## Results for crystals of three elements: effective electron mass, effective hole mass and formation energy

Below are calculated values for 10 crystals of three elements. The table gives the effective electron mass, effective hole mass and formation energy, computed with optB88-vdW in CP2K.

```
crystal	structure	electron mass (mₑ)	hole mass (mₑ)	formation energy (eV/atom)
WMoS4	Pmma	0.671	0.7	-1.0589
HfSeS	P-3m1	0.638	0.3	-1.6622
Na2Cd3Te4	P-43m	0.090	0.2	-0.5713
CdGe2Br6	P-3m1	0.343	1.7	-1.0048
Si3Pb2C5	P3m1	0.371	0.4	0.7091
Cd3PbS4	R3m	0.233	1.0	-0.7072
HfSeS	P2/m	0.435	0.3	-1.6303
CsLaTe2	R-3m	0.558	0.4	-1.5881
Nb2Pd3S8	Pbam	0.603	0.8	-0.8676
SnPb3Te4	Pm-3m	0.124	0.1	-0.4119
```

In general, a larger effective electron mass goes with a lower formation energy. Compare WMoS4 with HfSeS (P2/m). The effective electron mass is 0.671 mₑ for WMoS4 and 0.435 mₑ for HfSeS (P2/m). The formation energy is −1.0589 eV/atom for WMoS4 and −1.6303 eV/atom for HfSeS (P2/m), so it is higher for the crystal with the larger effective electron mass.